In this example we computed the c-axis product of resistivity and mean free path and elastic constant C12 of 6 crystals of two elements. Every calculation used PBEsol and was run in GPAW 26.7.0.

| crystal | structure | c-axis product of resistivity and mean free path (×10⁻¹⁶ Ω m²) | C12 (GPa) |
|---|---|---|---|
| WC | WC type | 27.755 | 244 |
| PdTe | NiAs type | 6.877 | 115 |
| TaPt | P4/mmm | 9.037 | 108 |
| RhRu2 | CdI2 type | 6.968 | 191 |
| HfB2 | P6/mmm | 22.940 | 67 |
| NbMo2 | I4/mmm | 8.961 | 152 |

We looked for a trend between the c-axis product of resistivity and mean free path and the elastic constant C12 and did not find one in this table. Of all the crystals, WC had the highest elastic constant C12 (244 GPa), while HfB2 had the lowest (67 GPa). We compared PdTe and RhRu2, which had nearly the same c-axis product of resistivity and mean free path: 6.877 ×10⁻¹⁶ Ω m² and 6.968 ×10⁻¹⁶ Ω m². Their elastic constant C12 came out clearly different, at 115 GPa and 191 GPa.